VASP calculations at the r2SCAN+D3(BJ) level gave the mean nearest-neighbour distance and density of the 11 crystals of space group P3m1 listed here. The mean atomic mass is not a calculated result but follows from the formula. Some of these crystals exist only on paper, and calculations of this kind cannot show whether all of them can be made.

```json
[
  {"crystal": "InB5N6", "mean nearest-neighbour distance (Å)": 1.618, "mean atomic mass (u)": 21, "density (g/cm³)": 3.3},
  {"crystal": "Si2GeC3", "mean nearest-neighbour distance (Å)": 1.890, "mean atomic mass (u)": 27, "density (g/cm³)": 4.2},
  {"crystal": "Ge2SeS3", "mean nearest-neighbour distance (Å)": 2.433, "mean atomic mass (u)": 53, "density (g/cm³)": 4.3},
  {"crystal": "Ga4TeSeS2", "mean nearest-neighbour distance (Å)": 2.428, "mean atomic mass (u)": 69, "density (g/cm³)": 4.7},
  {"crystal": "GeSeS", "mean nearest-neighbour distance (Å)": 2.465, "mean atomic mass (u)": 61, "density (g/cm³)": 4.8},
  {"crystal": "TaMoSeS3", "mean nearest-neighbour distance (Å)": 2.455, "mean atomic mass (u)": 75, "density (g/cm³)": 6.5},
  {"crystal": "SnSeO", "mean nearest-neighbour distance (Å)": 2.397, "mean atomic mass (u)": 71, "density (g/cm³)": 6.6},
  {"crystal": "TaNbSe2S2", "mean nearest-neighbour distance (Å)": 2.522, "mean atomic mass (u)": 83, "density (g/cm³)": 6.6},
  {"crystal": "GaBiTeSe2", "mean nearest-neighbour distance (Å)": 2.800, "mean atomic mass (u)": 113, "density (g/cm³)": 6.9},
  {"crystal": "W3MoSeS7", "mean nearest-neighbour distance (Å)": 2.415, "mean atomic mass (u)": 79, "density (g/cm³)": 7.2},
  {"crystal": "WMo2Te2Se2S2", "mean nearest-neighbour distance (Å)": 2.553, "mean atomic mass (u)": 95, "density (g/cm³)": 7.3}
]
```

The mean nearest-neighbour distance tends to be larger where the mean atomic mass is higher. Compare W3MoSeS7 and GeSeS: the mean atomic mass is 79 u against 61 u, the mean nearest-neighbour distance 2.415 Å against 2.465 Å, so W3MoSeS7 combines a higher mean atomic mass with a mean nearest-neighbour distance that is smaller. SnSeO and Ge2SeS3 also deviate. The mean atomic mass of SnSeO is higher (71 u against 53 u), but its mean nearest-neighbour distance, 2.397 Å, is smaller than the 2.433 Å of Ge2SeS3. The mean nearest-neighbour distance ranges from 1.618 Å for InB5N6 to 2.800 Å for GaBiTeSe2.